**Maximum atomic spin moment and band gap on the k-point mesh for a set of crystals that contain cobalt**

The 9 crystals that contain cobalt in the table are listed with their maximum atomic spin moment and band gap on the k-point mesh. These were obtained from calculations with r2SCAN in VASP 6.6.1. The structures used here are those relaxed with PBE+U. Zero stands for any gap under 0.1 eV. The mean atomic mass is not a calculated result. It follows from the formula.

```
crystal	max. spin moment of an atom (μB)	gap on the k-point mesh (eV)	mean atomic mass (u)
Tl2CoAgF6 (C2/m)	2.96	0.0	69.0
La3Co5GeO14 (P1)	2.92	0.5	43.8
Na3MnCo3O8 (R-3m)	2.92	1.6	28.6
Sr2VCo2F12 (P-1)	2.79	0.2	33.6
RbZrCoF7 (Cmcm)	2.77	1.7	36.9
Cs2CoPdF6 (I4/mmm)	2.74	0.0	54.5
Cs2K4Co2O5 (P4_2/mnm)	2.44	1.5	47.7
Sr2LiCo3O6 (Fmmm)	1.40	0.0	37.9
YCo3B4O12 (R32)	0.00	1.6	25.0
```

A larger band gap on the k-point mesh generally goes with a lower mean atomic mass. Cs2K4Co2O5 and Sr2VCo2F12 run against this tendency. Cs2K4Co2O5 has the larger band gap on the k-point mesh, 1.5 eV against 0.2 eV, but its mean atomic mass, 47.7 u, is higher than the 33.6 u of Sr2VCo2F12.

The calculations leave open whether each of these crystals can be made. Some have so far only been described on paper.